For this exercise I calculated the formation energy and band gap of 14 crystals of space group P1 with PBEsol, running GPAW, and collected the results in the table below. Only the mean atomic mass is not a calculated result here. The formula determines it.

```
crystal,mean atomic mass (u),formation energy (eV/atom),band gap (eV)
Si6PbC,48.5,0.274,0.0
Zn4PC4N7,27.4,0.011,2.6
In2SbAs,106.6,-0.132,0.0
MgIn2SnAs4,84.0,-0.231,0.0
GeSnSeS3,61.1,-0.319,1.7
Ga2Ag2SeS3,66.3,-0.354,0.0
Si3SnSe4S4,53.9,-0.474,1.7
Li6Sb2Se3S3,44.2,-0.887,1.8
TaNbN,96.0,-1.080,0.0
Na8GeSnO6,29.5,-1.436,1.8
SiGe3O8,31.2,-1.863,3.8
Mg2WMoH4O10,27.4,-1.965,4.1
ZrSiGeSnO8,36.6,-2.227,3.3
YScTa2O8,52.0,-3.249,3.3
```

In most cases, the crystals whose band gap is larger are those whose formation energy is lower. There are exceptions, such as Zn4PC4N7 and TaNbN: Zn4PC4N7 has the larger band gap (2.6 eV against 0.0 eV), yet its formation energy is higher (0.011 eV/atom against -1.080 eV/atom).

No crystal in the table has a formation energy above that of Si6PbC (0.274 eV/atom) or below that of YScTa2O8 (-3.249 eV/atom). If I take only the 5 crystals that contain oxygen, the mean formation energy is -2.148 eV/atom. Without them it is -0.355 eV/atom.

As is usual for PBEsol, the calculated band gaps tend to be smaller than the measured ones.